The following table covers 10 films with (110) faces. Their band gap, ionisation energy and electron affinity are not measured values but results of HSE06@PBE calculations that I carried out with GPAW 26.7.0. The structures used here had previously been relaxed with PBEsol.

| crystal | crystal structure | film | band gap (eV) | ionisation energy (eV) | electron affinity (eV) |
|---|---|---|---|---|---|
| CsCl(110) | CsCl type | 14.4 Å | 5.669 | 6.436 | 0.77 |
| CsBr(110) | CsCl type | 12.0 Å | 5.047 | 6.055 | 1.01 |
| NaC(110) | I4_1/acd | 11.9 Å | 4.417 | 5.872 | 1.45 |
| SiC(110) | zinc blende | 4.6 Å, H-capped | 3.705 | 5.877 | 2.17 |
| SrTe(110) | rock salt | 7.0 Å | 1.732 | 4.223 | 2.49 |
| MgS(110) | rock salt | 7.3 Å | 2.849 | 5.926 | 3.08 |
| NaAgCl2(110) | P4/mmm | 5.5 Å | 3.279 | 6.478 | 3.20 |
| ZnS(110) | zinc blende | 7.6 Å | 3.679 | 6.881 | 3.20 |
| SnS(110) | Pnma | 7.5 Å | 1.577 | 5.515 | 3.94 |
| GeSe2(110) | I-42d | 12.2 Å | 2.346 | 6.692 | 4.35 |

Crystals with a larger band gap mostly have a smaller electron affinity. NaAgCl2(110) does not fit this tendency: its band gap is larger than that of SrTe(110) (3.279 eV against 1.732 eV), yet its electron affinity is larger (3.20 eV against 2.49 eV).

The electron affinity ranges from 0.77 eV for CsCl(110) to 4.35 eV for GeSe2(110). The mean electron affinity is 3.41 eV for the 3 crystals that contain sulfur and 2.21 eV for the others.